A table of crystals that contain zinc with their effective electron mass and density

This table holds calculated effective electron mass and density for 14 crystals that contain zinc. The method was r2SCAN, run in VASP. The mean atomic mass is not a calculated result. It follows directly from the formula.

| crystal | structure | electron mass (mₑ) | density (g/cm³) | mean atomic mass (u) |
|---|---|---|---|---|
| Zn3HgSe4 | P3m1 | 0.085 | 6.075 | 89.1 |
| Zn3Cd3Te4Se2 | Pm | 0.106 | 5.611 | 100.1 |
| Zn2Cd2TeSe2S | P2 | 0.118 | 5.328 | 84.1 |
| Zn12Te10SeS | P1 | 0.122 | 5.528 | 90.5 |
| Zn4AlGaAg2Se8 | Amm2 | 0.126 | 5.281 | 75.4 |
| Zn3Cd5Se4S4 | Cm | 0.134 | 5.036 | 75.1 |
| Zn2Cd3HgS6 | Cm | 0.150 | 5.076 | 71.7 |
| Zn3CdTeSeS2 | Cm | 0.159 | 5.026 | 72.4 |
| MgZn3O4 | Pmm2 | 0.246 | 4.990 | 35.6 |
| Mg3Zn5O8 | Pm | 0.277 | 4.628 | 33.0 |
| Mg3ZnSi2Sn2O12 | P1 | 0.390 | 4.651 | 31.2 |
| MgZnCl4 | Pc | 0.472 | 2.401 | 38.6 |
| ZrZnCu2Se4 | I-42m | 0.630 | 5.385 | 74.9 |
| Zn5CdW2N8 | P1 | 0.806 | 7.495 | 57.4 |

The density ranges from 2.401 g/cm³ for MgZnCl4 to 7.495 g/cm³ for Zn5CdW2N8. Compare the mean atomic mass with the density. In most cases the crystal whose mean atomic mass is higher also has the higher density.

Zn2Cd2TeSe2S is an exception. Its mean atomic mass is higher than that of Zn5CdW2N8 (84.1 u against 57.4 u). Yet its density is lower: 5.328 g/cm³ against 7.495 g/cm³. Density is mean atomic mass divided by volume per atom. For Zn2Cd2TeSe2S the volume per atom is 26.23 Å³, and for Zn5CdW2N8 it is 12.73 Å³. So Zn2Cd2TeSe2S is less dense, even with its heavier atoms. For the 4 crystals that contain magnesium, the density averages 4.168 g/cm³. For all the others it averages 5.584 g/cm³.